**Calculated volume per atom, Young's modulus and Debye temperature of crystals that contain tungsten**

The table below lists the volume per atom, Young's modulus and Debye temperature of 11 crystals that contain tungsten, all calculated with PET-MAD-S 1.6 in UPET 0.3.1.

```
crystal       structure  volume per atom (Å³)  Young's modulus (GPa)  elastic Debye temperature (K)
HfWO4            P4/mmm                  10.3                  370.6                         542.77
ZrWMoN3          Cmc2_1                  10.8                  378.7                         563.04
Hf2NbWO8             P1                  11.0                  224.9                         446.68
AlInCu2W4O16         C2                  11.1                  136.8                         383.54
Zr3WO8               P1                  11.4                  234.7                         525.99
Na4WMoO8          F-43m                  13.3                   80.1                         371.86
TiWSiGe            Pmm2                  15.1                  169.1                         358.12
NbAl6W           P4/mmm                  15.2                  215.7                         508.97
Ti3W5             Im-3m                  16.0                  165.2                         278.66
Hf3WSi2              C2                  17.2                  245.5                         360.79
HfWS4                Pc                  18.9                  114.9                         307.28
```

If you plot the Debye temperature against the volume per atom, most points follow a falling trend, so a larger volume per atom usually means a lower Debye temperature. Contrary to this tendency, Zr3WO8 has a larger volume per atom than Hf2NbWO8 (11.4 Å³ against 11.0 Å³), while its Debye temperature is higher (525.99 K against 446.68 K).

Keep in mind that these calculations say nothing about whether every crystal here can be made, and some are known only on paper.